**Table of bulk modulus, shear modulus and elastic constant C33 for crystals of three elements**

Calculated bulk modulus, shear modulus and elastic constant C33 are given for 11 crystals of three elements. The calculations used MEAM and were run in LAMMPS 22 Jul 2025.

| crystal | structure | bulk modulus (GPa) | shear modulus (GPa) | C33 (GPa) |
|---|---|---|---|---|
| MnFeNi2 | I-4m2 | 167.4 | 61 | 225.4 |
| Fe3CoNi2 | P4/mmm | 190.2 | 66 | 276.3 |
| FeCoNi6 | P4/mmm | 189.9 | 92 | 276.4 |
| Fe2CoNi | P-6m2 | 193.6 | 70 | 341.0 |
| MnFe2Co | P4mm | 177.7 | 64 | 241.3 |
| MnFeNi | I4mm | 161.4 | 54 | 211.0 |
| Fe2CoNi | P4/mmm | 196.4 | 57 | 226.5 |
| MnFe2Ni2 | P4/mmm | 168.3 | 60 | 255.1 |
| MnFeCo6 | P4/mmm | 200.2 | 77 | 266.6 |
| Fe7Co4Ni3 | P4/mmm | 198.5 | 62 | 223.0 |
| FeCo4Ni3 | P-4m2 | 202.6 | 85 | 279.6 |

- The elastic constant C33 and the shear modulus broadly rise together: a higher elastic constant C33 usually comes with a higher shear modulus.
- Fe2CoNi (P-6m2) and FeCoNi6 do not follow this tendency. Fe2CoNi (P-6m2) has the higher elastic constant C33 (341.0 GPa against 276.4 GPa), but its shear modulus (70 GPa) is lower than that of FeCoNi6 (92 GPa).
- Another case: with elastic constant C33 values of 226.5 GPa for Fe2CoNi (P4/mmm) and 223.0 GPa for Fe7Co4Ni3, Fe2CoNi (P4/mmm) has the higher elastic constant C33, while its shear modulus of 57 GPa is lower than the value of 62 GPa found for Fe7Co4Ni3.
- Averaged over the 8 crystals that contain cobalt, the shear modulus is 72 GPa, against 58 GPa for the remaining crystals.
- The elastic constant C33 of Fe3CoNi2 (276.3 GPa) is close to that of FeCoNi6 (276.4 GPa), while their shear moduli differ markedly: 66 GPa against 92 GPa.